**Minimum optical phonon frequency and bulk modulus across crystals that contain sulfur**

The numbers below are calculated, not measured: minimum optical phonon frequency and bulk modulus for 11 crystals that contain sulfur, obtained with PBEsol in VASP.

```
crystal     structure  min. optical phonon at Γ (cm⁻¹)  bulk modulus (GPa)
MgCd3Se2S2        R3m                               30                  55
HgPbS2         P4/mmm                               31                  66
Cd3TeSeS           Cm                               38                  51
Ge4Se3S        P4/mmm                              −99                  68
Cd3HgTe2S2       P3m1                               18                  48
Zn2CdHgS4          Cm                               30                  68
OsS2             Pnnm                              129                 194
Zn4Te3S         P-43m                               61                  56
ZrHfS4          I-4m2                               31                  58
SiS2         P4_12_12                               58                  26
HgS            P3_121                             −179                  67
```

Of all the entries, SiS2 has the lowest bulk modulus (26 GPa), while OsS2 has the highest (194 GPa). For these crystals, knowing the bulk modulus doesn't tell you much about the minimum optical phonon frequency. Compare HgPbS2 and HgS. Their bulk modulus is almost equal, 66 GPa and 67 GPa, while the minimum optical phonon frequency is 31 cm⁻¹ for HgPbS2 and −179 cm⁻¹ for HgS. The phonon frequencies are listed below. Where a value is negative, it stands for an imaginary frequency, which tells us that the structure is not stable in the form given here.